We start from 16 films that contain aluminium. For each of them the table gives the ionisation energy, minimum direct gap and electron affinity, calculated at the rSCAN level with VASP. Before the calculations, all structures were relaxed with a different method, PBE.

| crystal | crystal structure | film | ionisation energy (eV) | minimum direct gap (eV) | electron affinity (eV) |
|---|---|---|---|---|---|
| TaAlO4(110) | I4_1md | 9.2 Å | 8.41 | 3.494 | 4.9 |
| AlP(11-20) | wurtzite | 15.5 Å | 6.02 | 2.221 | 3.8 |
| GaAl3N4(11-20) | P3m1 | 7.9 Å | 5.95 | 2.740 | 3.2 |
| Al5As2P3(11-20) | R3m | 7.9 Å | 5.91 | 1.783 | 4.3 |
| AlGa2P2N(010) | Cm | 7.3 Å | 5.84 | 2.133 | 3.8 |
| Al2AsP(11-20) | R3m | 9.9 Å | 5.81 | 1.565 | 4.6 |
| AlGaPN(11-20) | P3m1 | 7.1 Å | 5.67 | 1.352 | 4.3 |
| AlAs(110) | – | 10 Å, As at the surface | 5.66 | 1.587 | 4.6 |
| GaAlN2(11-20) | R3m | 4.7 Å | 5.63 | 1.691 | 4.0 |
| Al2InAs2P(100) | Imm2 | 6.1 Å | 5.59 | 0.929 | 4.9 |
| Al3Ga2As5(100) | I-4m2 | 8.1 Å | 5.54 | 1.759 | 4.1 |
| Al2Ga3As5(100) | Imm2 | 8.1 Å | 5.45 | 1.413 | 4.0 |
| Al3SbAs2(100) | I-4m2 | 6.3 Å | 5.23 | 0.545 | 5.1 |
| AlGa2SbAs2(11-20) | P3m1 | 10.4 Å | 5.15 | 1.153 | 4.2 |
| AlSb(110) | zinc blende | 15.4 Å | 5.11 | 1.512 | 4.3 |
| Al5Sb2As3(110) | – | 10 Å, Sb at the surface | 5.02 | 1.329 | 4.5 |

The minimum direct gap is largest for TaAlO4(110), at 3.494 eV, and smallest for Al3SbAs2(100), at 0.545 eV. In most cases, the crystal with the higher ionisation energy also has the larger minimum direct gap.

Al2InAs2P(100) and AlSb(110) go against this. The ionisation energy is higher for Al2InAs2P(100) (5.59 eV) than for AlSb(110) (5.11 eV), whereas the minimum direct gap of Al2InAs2P(100), 0.929 eV, is smaller than that of AlSb(110), 1.512 eV. AlGaPN(11-20) and Al3Ga2As5(100) likewise do not follow the pattern, because AlGaPN(11-20) combines the higher ionisation energy (5.67 eV versus 5.54 eV) with a minimum direct gap that is smaller (1.352 eV versus 1.759 eV). Split the table into the 9 crystals that contain arsenic and the rest. The mean minimum direct gap is 1.340 eV in the first group and 2.163 eV in the second.